Table of minimum direct gaps for crystals that contain sulfur

We use Quantum ESPRESSO to calculate, with PBE+D3(BJ), the minimum direct gaps of 11 crystals that contain sulfur. The table collects the results. All structures here are relaxed beforehand with PBE. The column of mean atomic mass needs no calculation. We read it off the formula. Keep in mind that calculations like these do not reveal whether the crystals can all be made. Some of them exist only on paper.

```
crystal            minimum direct gap (eV)  mean atomic mass (u)
CsLiH4SO5 (Cm)                         4.9                 21.33
ZnS (wurtzite)                         2.1                 48.72
Mg3CdSeS3 (Amm2)                       1.9                 45.06
Mg2Zn2SeS3 (P3m1)                      1.8                 44.32
ZnS (NiAs type)                        1.5                 48.72
Zn2CdS3 (P3m1)                         1.4                 56.56
Lu2CdS4 (spinel)                       1.2                 84.37
Cd5Se2S3 (R3m)                         0.6                 81.62
Ag6TeSCl2 (C2)                         0.5                 87.78
CuHgSBr (Pmma)                         0.5                 94.03
MgZnCd2S4 (Pmmm)                       0.4                 55.34
```

On the whole, the crystals with the higher mean atomic mass have the smaller minimum direct gap. The tendency fails for Lu2CdS4 against MgZnCd2S4: the mean atomic mass of Lu2CdS4 is higher (84.37 u versus 55.34 u), and still its minimum direct gap is larger (1.2 eV versus 0.4 eV).